Crystals of space group P-3m1: Young's modulus and elastic constant C13

The following 11 crystals of space group P-3m1 are listed with their Young's modulus and elastic constant C13, as calculated with SevenNet-0 in the program SevenNet. The column for mean atomic mass is derived from the formula rather than from the calculations.

```
crystal	mean atomic mass (u)	Young's modulus (GPa)	C13 (GPa)
CoAu5Sn6	146.34	38.39	67
Hf2CO	96.25	186.91	117
Zr3CN2	52.28	295.52	171
YBiO3	69.18	88.65	93
Mg2SnSe3	67.37	68.59	40
NiAgSn2	101.00	58.93	71
Cu5Au3Sn8	116.14	42.95	61
Ti2MoN3	38.95	247.09	250
KLiNb2Se4	68.47	72.41	28
Nb2GeO6	39.38	205.35	115
ScAlAg2O4	43.96	107.62	76
```

Crystals with a higher elastic constant C13 tend to have a higher Young's modulus as well. CoAu5Sn6 and KLiNb2Se4 go against this tendency. The elastic constant C13 of CoAu5Sn6 is higher (67 GPa against 28 GPa), while its Young's modulus is lower: 38.39 GPa against 72.41 GPa. Of the crystals listed, 4 contain tin. Their mean Young's modulus is 52.22 GPa, while that of the others is 171.94 GPa. Among these crystals, the Young's modulus is highest for Zr3CN2 and lowest for CoAu5Sn6, at 295.52 GPa and 38.39 GPa respectively.